## Results for crystals that contain cobalt: formation energy and minimum optical phonon frequency

For this report I calculated the formation energy and minimum optical phonon frequency of 11 crystals that contain cobalt with PBEsol, using VASP, and the results are collected in the table.

```
crystal	formation energy (eV/atom)	min. optical phonon at Γ (cm⁻¹)
Co2IrRu (P4/mmm)	0.08	149.60
TaCoNiIr (Pmmm)	-0.44	126.72
Co4SiGe3 (R3)	-0.39	156.04
CoPtSi4 (P4/mmm)	-0.56	133.60
Al4CoRh (P4/mmm)	-0.55	150.26
CoCu2 (CdI2 type)	0.10	105.41
CoAgSn2 (P-3m1)	-0.05	112.65
TiCo6Mo (P-6m2)	-0.21	148.29
Co2Rh (Immm)	0.09	169.56
ScTaMnCo (P4mm)	-0.23	109.23
Co2Ni (CdI2 type)	0.00	128.14
```

I could not find any clear relation between the minimum optical phonon frequency and the formation energy in this table. Although the minimum optical phonon frequency of Co2IrRu (149.60 cm⁻¹) hardly differs from that of TiCo6Mo (148.29 cm⁻¹), the formation energy is 0.08 eV/atom in one case and −0.21 eV/atom in the other.